This table gives calculated values of the defect formation energy and maximum shift of a host atom for 14 nitrogen interstitials. The calculations used PET-OMat-S as implemented in UPET.

| crystal | crystal structure | defect | defect formation energy (eV) | max. shift of a host atom (Å) |
|---|---|---|---|---|
| Ge2SiN4 | I-42d | N interstitial, cell of 29 atoms | 4.247 | 0.571 |
| Fe | bcc | N interstitial, cell of 33 atoms | 0.154 | 0.332 |
| NiSi | P2_13 | N interstitial, cell of 33 atoms | 1.196 | 0.620 |
| Au | fcc | N interstitial, cell of 28 atoms | 3.902 | 0.144 |
| Sn3N4 | P6_3/m | N interstitial, cell of 29 atoms | 0.610 | 2.728 |
| AlIr | CsCl type | N interstitial, cell of 33 atoms | 3.282 | 0.389 |
| Ta2NbC3 | P-3m1 | N interstitial, cell of 25 atoms | 3.980 | 0.211 |
| HfB2 | P6/mmm | N interstitial, cell of 55 atoms | 3.235 | 0.448 |
| ZrN | NiAs type | N interstitial, cell of 37 atoms | 2.880 | 0.659 |
| Co3S4 | Fd-3m | N interstitial, cell of 29 atoms | 2.225 | 0.680 |
| ZrHf2CN2 | P3m1 | N interstitial, cell of 25 atoms | 2.516 | 0.174 |
| YSc5N6 | C2/m | N interstitial, cell of 25 atoms | 2.874 | 0.607 |
| Zr3Hf3C2N2 | Pm | N interstitial, cell of 31 atoms | −3.263 | 0.102 |
| NbSi2 | P6_222 | N interstitial, cell of 28 atoms | 1.887 | 0.327 |

The largest maximum shift of a host atom in the table belongs to the N interstitial in Sn3N4 (2.728 Å), the smallest to the N interstitial in Zr3Hf3C2N2 (0.102 Å). The defect formation energy does not follow the maximum shift of a host atom in any clear way for these crystals.